Calculated values of Poisson's ratio and elastic constant C11 are reported here for 12 crystals with the half-Heusler structure. They were obtained with Quantum ESPRESSO at the PBEsol level. The mean atomic mass listed in the table is not a calculated quantity but follows directly from the chemical formula.

```json
[
  {"crystal": "TiNiSi", "Poisson's ratio": 0.251, "C11 (GPa)": 286, "mean atomic mass (u)": 45},
  {"crystal": "MnCoS", "Poisson's ratio": 0.444, "C11 (GPa)": 194, "mean atomic mass (u)": 49},
  {"crystal": "SnNF", "Poisson's ratio": 0.284, "C11 (GPa)": 371, "mean atomic mass (u)": 51},
  {"crystal": "LiAlSn", "Poisson's ratio": 0.219, "C11 (GPa)": 81, "mean atomic mass (u)": 51},
  {"crystal": "AlCuRu", "Poisson's ratio": 0.452, "C11 (GPa)": 180, "mean atomic mass (u)": 64},
  {"crystal": "TiPdGe", "Poisson's ratio": 0.337, "C11 (GPa)": 195, "mean atomic mass (u)": 76},
  {"crystal": "ZrPdGe", "Poisson's ratio": 0.320, "C11 (GPa)": 201, "mean atomic mass (u)": 90},
  {"crystal": "HfPdGe", "Poisson's ratio": 0.324, "C11 (GPa)": 202, "mean atomic mass (u)": 119},
  {"crystal": "ScAuSn", "Poisson's ratio": 0.289, "C11 (GPa)": 151, "mean atomic mass (u)": 120},
  {"crystal": "TaIrSi", "Poisson's ratio": 0.328, "C11 (GPa)": 315, "mean atomic mass (u)": 134},
  {"crystal": "HfRuTe", "Poisson's ratio": 0.320, "C11 (GPa)": 252, "mean atomic mass (u)": 136},
  {"crystal": "HfIrSb", "Poisson's ratio": 0.306, "C11 (GPa)": 261, "mean atomic mass (u)": 164}
]
```

For the crystals considered here, knowing the mean atomic mass gives little indication of the elastic constant C11.